**A table of longitudinal speed of sound, shear modulus and formation energy for crystals of four elements**

What follows is a table of 15 crystals of four elements with their longitudinal speed of sound, shear modulus and formation energy, each value calculated with MACE-MPA-0 in MACE 0.3.16.

```json
[
  {"crystal": "Hf2Ti2NbC5 (Imm2)", "longitudinal speed of sound (km/s)": 7.66, "shear modulus (GPa)": 189, "formation energy (eV/atom)": -0.851},
  {"crystal": "Zr2TiNbO8 (Pmmm)", "longitudinal speed of sound (km/s)": 7.95, "shear modulus (GPa)": 84, "formation energy (eV/atom)": -3.152},
  {"crystal": "Co2NiCu3Ir2 (P2)", "longitudinal speed of sound (km/s)": 4.92, "shear modulus (GPa)": 81, "formation energy (eV/atom)": 0.111},
  {"crystal": "MgCdGe2O6 (R3)", "longitudinal speed of sound (km/s)": 6.65, "shear modulus (GPa)": 73, "formation energy (eV/atom)": -1.923},
  {"crystal": "Lu2TaNbO8 (C2)", "longitudinal speed of sound (km/s)": 5.42, "shear modulus (GPa)": 70, "formation energy (eV/atom)": -3.380},
  {"crystal": "ScGaInN3 (Cm)", "longitudinal speed of sound (km/s)": 5.91, "shear modulus (GPa)": 50, "formation energy (eV/atom)": -0.691},
  {"crystal": "Mn2AlGaSn2 (P4mm)", "longitudinal speed of sound (km/s)": 4.14, "shear modulus (GPa)": 39, "formation energy (eV/atom)": -0.078},
  {"crystal": "Al2Cu2SeS3 (C2)", "longitudinal speed of sound (km/s)": 5.49, "shear modulus (GPa)": 29, "formation energy (eV/atom)": -0.768},
  {"crystal": "ScIn3Fe2S8 (R-3m)", "longitudinal speed of sound (km/s)": 5.19, "shear modulus (GPa)": 28, "formation energy (eV/atom)": -0.671},
  {"crystal": "Zn2HgSeS2 (P3m1)", "longitudinal speed of sound (km/s)": 3.81, "shear modulus (GPa)": 21, "formation energy (eV/atom)": -0.531},
  {"crystal": "Ga4SiGeSe2 (I-4)", "longitudinal speed of sound (km/s)": 4.06, "shear modulus (GPa)": 20, "formation energy (eV/atom)": -0.231},
  {"crystal": "AlNi2AgTe4 (I-42m)", "longitudinal speed of sound (km/s)": 3.69, "shear modulus (GPa)": 18, "formation energy (eV/atom)": -0.181},
  {"crystal": "Mg2CdSe2S (Cmc2_1)", "longitudinal speed of sound (km/s)": 4.34, "shear modulus (GPa)": 16, "formation energy (eV/atom)": -1.082},
  {"crystal": "MgAgAsS3 (Cc)", "longitudinal speed of sound (km/s)": 3.82, "shear modulus (GPa)": 14, "formation energy (eV/atom)": -0.529},
  {"crystal": "Cd4Te2SeS (Pmm2)", "longitudinal speed of sound (km/s)": 3.28, "shear modulus (GPa)": 13, "formation energy (eV/atom)": -0.540}
]
```

The shear modulus and the longitudinal speed of sound broadly go together here, so that a higher shear modulus usually comes with a higher longitudinal speed of sound. Co2NiCu3Ir2 and ScGaInN3 go against the trend. With a shear modulus of 81 GPa, Co2NiCu3Ir2 lies above ScGaInN3 at 50 GPa, while its longitudinal speed of sound is lower, at 4.92 km/s against 5.91 km/s. The highest shear modulus belongs to Hf2Ti2NbC5 and the lowest shear modulus belongs to Cd4Te2SeS, with values of 189 GPa and 13 GPa. The mean shear modulus is 114 GPa for the 3 crystals that contain niobium and 34 GPa for all the others.